The following table gives calculated values for 9 crystals that contain tin: the band gaps, obtained with r2SCAN in VASP 6.6.1. The geometry of each crystal was taken from a previous relaxation with PBE. The mean atomic mass is simply worked out from the formula, not obtained from the calculations.

```
crystal	structure	band gap (eV)	mean atomic mass (u)
SrZr2SnO6	Amm2	3.787	48
Ba3ZrSn2O9	Cmmm	2.477	59
BaTi2SnO6	I4mm	1.811	45
Si5SnC6	Pm	1.214	28
Si5GeSn2	Cmm2	0.384	56
CuAgAuSn	F-43m	0.000	122
SnSe	rock salt	0.000	99
LaSn2Pb	P4/mmm	0.000	146
Fe3W3Sn2	P-6m2	0.000	120
```

Among the crystals, 3 contain oxygen. Their mean band gap is 2.692 eV, while the other crystals have a mean of 0.266 eV. As a tendency, a larger band gap goes with a lower mean atomic mass. A few crystals may depart from it. The trend does not hold for SrZr2SnO6 and Si5SnC6. Although SrZr2SnO6 has the larger band gap, 3.787 eV compared with 1.214 eV, its mean atomic mass of 48 u is higher than that of Si5SnC6, 28 u.